Crystals of three elements: Fermi velocity and density of states near the Fermi level

This page collects 21 crystals of three elements together with their Fermi velocity and density of states near the Fermi level, which we calculated with r2SCAN+rVV10 using VASP 6.6.1. These calculations start from structures that had already been relaxed with PBEsol. The mean atomic mass is not a result of the calculations but follows directly from the chemical formula.

```
crystal     structure  mean atomic mass (u)  mean Fermi velocity (×10⁵ m/s)  DOS within 0.2 eV of the Fermi level (states/eV per atom)
PdPtGe          I-4m2                124.71                           10.34                                                       0.26
AlCuPt2        P4/mmm                120.17                            6.34                                                       0.19
NiPd2Pt          Pmm2                116.65                            3.21                                                       1.05
CoPtGe   half-Heusler                108.88                            5.96                                                       0.48
In2SbCl          R-3m                 96.71                            5.40                                                       0.43
WMoSi2          P-3m1                 83.99                            3.41                                                       0.44
TiNbMo2          Imm2                 83.17                            4.49                                                       0.80
MnWSi2           Amm2                 73.74                            2.79                                                       0.56
HfTiN2         P4/mmm                 63.59                            7.79                                                       0.39
ZrNbSi2          Pmmm                 60.08                            5.60                                                       0.52
WSiC2             R3m                 58.99                            3.46                                                       0.39
MnFeNi           I4mm                 56.49                            3.46                                                       0.73
ZrMoN2           R-3m                 53.80                            4.93                                                       0.51
ZrNbN2         P4/mmm                 53.04                            8.61                                                       0.43
ZrNbC2           R-3m                 52.04                            6.74                                                       0.30
NaInO          P4/mmm                 51.27                            6.24                                                       0.19
CrMoN2           Pmm2                 43.99                            3.47                                                       0.61
CoNiSi2          Pmm2                 43.45                            5.32                                                       0.24
CoNiSi2        P4/mmm                 43.45                            4.30                                                       0.48
Al2CoNi        P4/mmm                 42.90                            3.95                                                       0.53
NaTiS2           R-3m                 33.74                            3.24                                                       0.60
```

As a rule of thumb for this table, a higher Fermi velocity goes along with a lower density of states near the Fermi level, though not in every case. ZrNbSi2 and WSiC2 break the pattern: ZrNbSi2 has the higher Fermi velocity of the two (5.60 ×10⁵ m/s versus 3.46 ×10⁵ m/s), and still its density of states near the Fermi level (0.52 states/eV per atom) is higher than that of WSiC2 (0.39 states/eV per atom). Looking at the Fermi velocity, the values span from 2.79 ×10⁵ m/s for MnWSi2 to 10.34 ×10⁵ m/s for PdPtGe.